Results for crystals of the Cu3Au type: elastic constant C12, lattice parameter a, Young's modulus and Debye temperature

The following table holds calculated elastic constant C12, lattice parameter a, Young's modulus and Debye temperature for 10 crystals of the Cu3Au type. The calculations used PET-OMat-S and were run in UPET.

\begin{tabular}{lrrrr}
\hline
crystal & C12 (GPa) & a (Å) & Young's modulus (GPa) & elastic Debye temperature (K) \\
\hline
AlNi3 & 155.5 & 3.555 & 219 & 496.8 \\
NbRh3 & 176.3 & 3.898 & 343 & 468.4 \\
Ni3Pd & 153.9 & 3.634 & 210 & 416.2 \\
LuAl3 & 37.4 & 4.206 & 149 & 410.0 \\
PdRh3 & 172.3 & 3.856 & 269 & 401.7 \\
ScGa3 & 45.5 & 4.124 & 90 & 308.3 \\
Cu3Ag & 110.0 & 3.762 & 104 & 286.6 \\
YGa3 & 37.9 & 4.293 & 82 & 278.0 \\
Pt3Ru & 193.8 & 3.929 & 214 & 277.7 \\
LaGa3 & 44.9 & 4.478 & 74 & 247.5 \\
\hline
\end{tabular}

In most cases, where the Young's modulus is higher, the elastic constant C12 is higher too. The tendency does not hold for LuAl3 and ScGa3. Although LuAl3 has a higher Young's modulus (149 GPa, compared with 90 GPa), its elastic constant C12 is lower: 37.4 GPa against 45.5 GPa. Among the crystals, 3 contain gallium. Their elastic constants C12 average 42.8 GPa, those of the others 142.7 GPa. With 193.8 GPa, Pt3Ru has the highest elastic constant C12 of all, while the elastic constant C12 of LuAl3, 37.4 GPa, is the lowest in the table.